C-axis Drude plasma energy and net spin moment per atom of crystals of two elements, as calculated

The table below lists 9 crystals of two elements with their c-axis Drude plasma energy and net spin moment per atom. All of these values come from PBE calculations run in VASP.

| crystal | c-axis Drude plasma energy (eV) | net moment per atom (μB) |
|---|---|---|
| Al4Co (R-3m) | 7.42 | 0.1 |
| Co3Cu (I4/mmm) | 6.38 | 1.3 |
| FeNi3 (I4/mmm) | 5.62 | 1.1 |
| CrAu4 (I4/m) | 5.47 | 0.8 |
| Ti2Ag (P6_3/mmc) | 4.51 | 0.6 |
| VPt3 (I4/mmm) | 4.48 | 0.2 |
| CoRh (P3m1) | 3.96 | 0.9 |
| VAu4 (I4/m) | 3.65 | 0.4 |
| FeS (P4/nmm) | 1.12 | 0.7 |

The c-axis Drude plasma energy is highest for Al4Co (7.42 eV) and lowest for FeS (1.12 eV). Knowing the net spin moment per atom of a crystal here doesn't let you guess its c-axis Drude plasma energy. There is no clear pattern between them. The 3 crystals that contain cobalt have a mean c-axis Drude plasma energy of 5.92 eV. For the rest, the mean is 4.14 eV.